## Crystals that contain cobalt: calculated mean nearest-neighbour distance and density

The table below lists the mean nearest-neighbour distance and density of 11 crystals that contain cobalt, calculated with optB88-vdW in VASP 6.6.1. Note on the mean atomic mass: it follows from the composition and is not an output of the calculations.

| crystal | structure | mean atomic mass (u) | mean nearest-neighbour distance (Å) | density (g/cm³) |
|---|---|---|---|---|
| Ti2Co3Pt3 | R-3m | 107 | 2.671 | 13.0 |
| TaCo2Rh | P4/mmm | 100 | 2.628 | 12.9 |
| CoMo | Pmma | 77 | 2.591 | 10.0 |
| TiCoSb | half-Heusler | 76 | 2.549 | 7.4 |
| KZn9Co2 | P6/mmm | 62 | 2.530 | 5.8 |
| FeCo3 | Cu3Au type | 58 | 2.494 | 8.8 |
| AlGaCo2 | Heusler | 54 | 2.474 | 7.6 |
| V7Co | I4/mmm | 52 | 2.534 | 6.8 |
| AlCo3 | Cu3Au type | 51 | 2.519 | 7.5 |
| Co2NiRuSi8 | Cm | 42 | 2.336 | 5.1 |
| Co2NiSi6 | P-3m1 | 38 | 2.311 | 4.9 |

At 2.671 Å, the mean nearest-neighbour distance of Ti2Co3Pt3 is the largest in the set. At the other end, Co2NiSi6 has a mean nearest-neighbour distance of 2.311 Å. The mean atomic mass and the mean nearest-neighbour distance broadly move together: crystals with a higher mean atomic mass mostly show a larger mean nearest-neighbour distance. FeCo3 and V7Co go against this tendency. FeCo3 has the higher mean atomic mass (58 u against 52 u), yet its mean nearest-neighbour distance is smaller (2.494 Å against 2.534 Å).